Each row is one of 6 crystals that contain lead, with its calculated density and formation energy. The method was AM05, and the program was SIESTA 5.4.2.

```
crystal              density (g/cm³)  formation energy (eV/atom)
BaRu2PbO6 (Imm2)                8.51                       -1.44
CaPb3 (Cu3Au type)              9.29                       -0.36
Zn2Pb6Te5Se3 (Amm2)             7.70                       -0.34
Si3Ge4Pb (P-43m)                5.06                        0.15
GeSnPb12 (R3m)                  7.82                        0.28
Si7Pb9 (Cm)                     6.78                        0.43
```

Sort the rows by density, and the formation energy mostly falls. One exception is CaPb3. Its density is higher than that of BaRu2PbO6, 9.29 g/cm³ against 8.51 g/cm³. Yet its formation energy is higher, -0.36 eV/atom against -1.44 eV/atom. At the top for formation energy stands Si7Pb9, with 0.43 eV/atom. At the bottom stands BaRu2PbO6, with -1.44 eV/atom.